# Crystals that contain indium: band gaps from calculation

GPAW calculations at the PBE level supplied the band gaps of the 10 crystals that contain indium collected here. These calculations start from structures that had already been relaxed with LDA. One column stands apart: the mean atomic mass follows from the composition, not from the calculations.

| crystal | structure | band gap (eV) | mean atomic mass (u) |
|---|---|---|---|
| InNiPt2 | C2/m | 0.0 | 140.9 |
| YInAg2Te4 | I-4 | 1.2 | 116.2 |
| InPd6Pb | P4/mmm | 0.0 | 120.1 |
| InHO2 | Pnnm | 2.3 | 37.0 |
| ScInO3 | P6_3/mmc | 2.6 | 41.6 |
| GaIn7As8 | Pm | 0.0 | 92.1 |
| InGaZnO4 | R3m | 1.4 | 44.8 |
| Sc5InN6 | P-3m1 | 0.3 | 35.3 |
| In6Sb2As3P | Pmm2 | 0.0 | 99.0 |
| ScAl4InN6 | Cm | 2.7 | 29.3 |

Where the mean atomic mass is higher, the band gap is usually smaller. One pair that goes against it is YInAg2Te4 and GaIn7As8. Although YInAg2Te4 has the higher mean atomic mass, 116.2 u compared with 92.1 u, its band gap of 1.2 eV is larger than the 0.0 eV of GaIn7As8. Those that contain oxygen, 3 in all, reach a mean band gap of 2.1 eV, while the remaining crystals average 0.6 eV.